Using VASP and LDA, we determined the ionisation energy, mean nearest-neighbour distance, minimum direct gap and electron affinity of 14 films with (010) faces. The table summarizes these results.

```
crystal           crystal structure    film  ionisation energy (eV)  mean nearest-neighbour distance (Å)  minimum direct gap (eV)  electron affinity (eV)
CsPbBr3(010)                   Pnma   4.5 Å                    6.11                                 2.98                      3.1                     3.0
CdSb(010)                      Pbca   4.1 Å                    4.70                                 2.74                      1.2                     3.8
ZnCdSb3I(010)                    Cc   5.0 Å                    4.50                                 2.67                      0.9                     3.7
AlIn2Sb2As(010)                Imm2  19.8 Å                    4.77                                 2.60                      0.4                     4.4
LiSbSe2(010)                     Cm   8.4 Å                    5.00                                 2.57                      0.2                     4.8
Al3GaSbAs3(010)                  Cm  10.2 Å                    5.26                                 2.45                      0.9                     4.7
GaIn2AsP2(010)                 Imm2  18.3 Å                    5.13                                 2.42                      0.8                     4.4
HfSnS3(010)                    Pnma   7.4 Å                    6.08                                 2.40                      1.6                     4.6
Al2Ga2InAs5(010)               Imm2   4.0 Å                    5.43                                 2.40                      1.4                     4.1
Mg4CdO5(010)                   Immm   6.5 Å                    5.29                                 2.10                      2.3                     3.0
Ta2O5(010)                     Cmmm  12.9 Å                    5.91                                 1.92                      1.9                     5.1
SnSiO4(010)                    Cmmm  12.8 Å                    7.58                                 1.84                      1.7                     5.9
TiO2(010)                      Pbcn   5.4 Å                    7.72                                 1.82                      2.8                     5.0
TiZnMoO6(010)                    Cm   3.7 Å                    7.60                                 1.79                      2.9                     4.8
```

The highest ionisation energy in the table was found for TiO2(010), at 7.72 eV, and the lowest for ZnCdSb3I(010), at 4.50 eV. The ionisation energy tended to rise with the minimum direct gap. Against this tendency, the minimum direct gap of CdSb(010) (1.2 eV) exceeded that of GaIn2AsP2(010) (0.8 eV), while the ionisation energy of CdSb(010), at 4.70 eV, was lower than that of GaIn2AsP2(010), at 5.13 eV. Grouping the crystals showed a mean ionisation energy of 6.82 eV for the 5 that contain oxygen, against 5.22 eV for all others.